# Computed mean nearest-neighbour distance and density for a set of crystals of two elements

This table collects the calculated mean nearest-neighbour distance and density of 10 crystals of two elements. VASP serves for all calculations, which use LDA.

```
crystal             mean nearest-neighbour distance (Å)  density (g/cm³)
CuS (Cmcm)                                       2.1553              5.0
SnO (P4/nmm)                                     2.2070              6.8
Ge7C (P3m1)                                      2.2757              5.4
CoSi (P2_13)                                     2.2859              7.0
GaSe (R3m)                                       2.4232              5.3
InCu3 (P-3m1)                                    2.5297              9.2
Cr3Ge (Cu3Au type)                               2.5351              8.2
Cu3Ag (Cu3Au type)                               2.5913             10.1
LiAu3 (I4/mmm)                                   2.7630             15.9
ThP (CsCl type)                                  3.0280             10.2
```

The mean nearest-neighbour distance ranges from 2.1553 Å for CuS to 3.0280 Å for ThP. The density and the mean nearest-neighbour distance follow a common trend: where the density is higher, the mean nearest-neighbour distance is usually larger too. SnO and GaSe illustrate a departure: the density is 6.8 g/cm³ for SnO and 5.3 g/cm³ for GaSe, but the mean nearest-neighbour distance of SnO (2.2070 Å) is smaller than that of GaSe (2.4232 Å).

LDA typically underestimates volumes slightly, so the resulting densities come out slightly high.